None of the numbers below were measured. The volume per atom and density of these 18 crystals of three elements were calculated with Stillinger-Weber in LAMMPS. Mean atomic masses need no calculations of this kind, since the formula fixes them.

| crystal | structure | mean atomic mass (u) | volume per atom (Å³) | density (g/cm³) |
|---|---|---|---|---|
| Zn6SeS5 | P3m1 | 52.6 | 20.32 | 4.30 |
| Zn2SeS | I2_12_12_1 | 60.4 | 21.48 | 4.67 |
| ZnCd5S6 | R3 | 68.3 | 23.95 | 4.74 |
| Cd6SeS5 | P3m1 | 76.1 | 25.29 | 5.00 |
| Cd6TeS5 | C2 | 80.2 | 26.21 | 5.08 |
| Cd2SeS | R3m | 84.0 | 26.23 | 5.32 |
| Zn4Te3S | P-43m | 84.5 | 26.08 | 5.38 |
| Zn5Te2Se3 | R3m | 81.9 | 25.10 | 5.42 |
| Zn2TeSe | P-4m2 | 84.3 | 25.64 | 5.46 |
| Zn6Te5S | C2 | 88.5 | 26.80 | 5.49 |
| Zn3Te2Se | C222 | 88.4 | 26.46 | 5.55 |
| Zn5Te4Se | Imm2 | 91.6 | 27.20 | 5.59 |
| Zn3CdTe4 | P6_3mc | 102.4 | 29.70 | 5.72 |
| ZnHgS2 | Cm | 82.5 | 22.34 | 6.13 |
| Zn4HgTe5 | I-4 | 110.0 | 29.36 | 6.22 |
| Cd4HgTe5 | Imm2 | 128.8 | 33.92 | 6.31 |
| ZnHg2Te3 | I-4m2 | 141.6 | 31.81 | 7.39 |
| Hg3Se2S | Imm2 | 132.0 | 27.09 | 8.09 |

Cd4HgTe5 has the largest volume per atom in the table, at 33.92 Å³, and Zn6SeS5 the smallest, at 20.32 Å³. The volume per atom generally follows the mean atomic mass. Crystals with a higher mean atomic mass mostly show a larger volume per atom, even if not all of them do. Compare ZnHgS2 with Cd6SeS5. ZnHgS2 has a higher mean atomic mass, 82.5 u against 76.1 u, and still its volume per atom, at 22.34 Å³, is smaller than that of Cd6SeS5, at 25.29 Å³. Split the table in two. The 11 crystals that contain tellurium average 28.03 Å³ in volume per atom, the others 23.81 Å³.